# Computed data for crystals of space group P2/m: band gaps

For 13 crystals of space group P2/m, the table gives the band gaps as calculated with GLLB-SC in GPAW 26.7.0. The structures had been relaxed with r2SCAN before these calculations. Mean atomic masses are taken from the formulas, not from the calculations.

```
crystal    mean atomic mass (u)  band gap (eV)
BaCaMg4P4                 39.85          2.587
Pb8TeSe6S                143.19          0.897
Zr3SiO8                   35.81          5.544
Mg3CdF8                   28.11          8.534
Y4AsClO4                  53.00          2.402
TaNbO5                    50.55          5.026
Mg3HgF8                   35.46          5.449
SiSn3O8                   42.68          3.651
Pb8Se5S3                 134.29          1.006
Pb2TeSe                  155.24          1.070
SiGe3O8                   31.16          4.393
Mg6ZnCdO8                 28.23          5.037
Nb2O5                     37.97          3.809
```

Mg3CdF8 has the largest band gap in the table (8.534 eV), and Pb8TeSe6S has the smallest band gap (0.897 eV). Where the mean atomic mass is higher, the band gap is mostly smaller.

Compared with SiGe3O8, Zr3SiO8 has the higher mean atomic mass (35.81 u against 31.16 u), yet its band gap is larger, at 5.544 eV against 4.393 eV. For Mg3CdF8 and Mg6ZnCdO8, the mean atomic mass is almost the same (28.11 u, 28.23 u), while the band gap differs clearly (8.534 eV, 5.037 eV).